So far, 10 crystals of space group R3 have been calculated with PBE+D3(BJ) in GPAW, and their effective electron masses are listed in the table. As input, the calculations used structures previously relaxed with PBE. Mean atomic masses were taken from the formulas, not from the calculations.

```
crystal	mean atomic mass (u)	electron mass (mₑ)
GaBi3O6	79	1.52
AlGaIn2O6	42	0.20
GaIn2BiO6	60	0.59
Al2GaInO6	33	0.28
Li2BiSbO6	44	0.47
Lu2AlGaO6	54	0.37
MgZn5O6	37	0.19
GaInBi2O6	70	1.68
AlGa3O6	33	0.26
AlGaIn2S6	52	0.09
```

Looking across the table, effective electron mass and mean atomic mass tend to rise together, although the trend is not strict. Against this trend, Al2GaInO6 has a larger effective electron mass than AlGaIn2S6 (0.28 mₑ and 0.09 mₑ), but its mean atomic mass of 33 u is lower than the 52 u of AlGaIn2S6. Taking the 4 crystals that contain bismuth separately, their mean effective electron mass is 1.06 mₑ, and that of the others 0.23 mₑ. Ranked by effective electron mass, GaInBi2O6 stands at the top with 1.68 mₑ and AlGaIn2S6 at the bottom with 0.09 mₑ.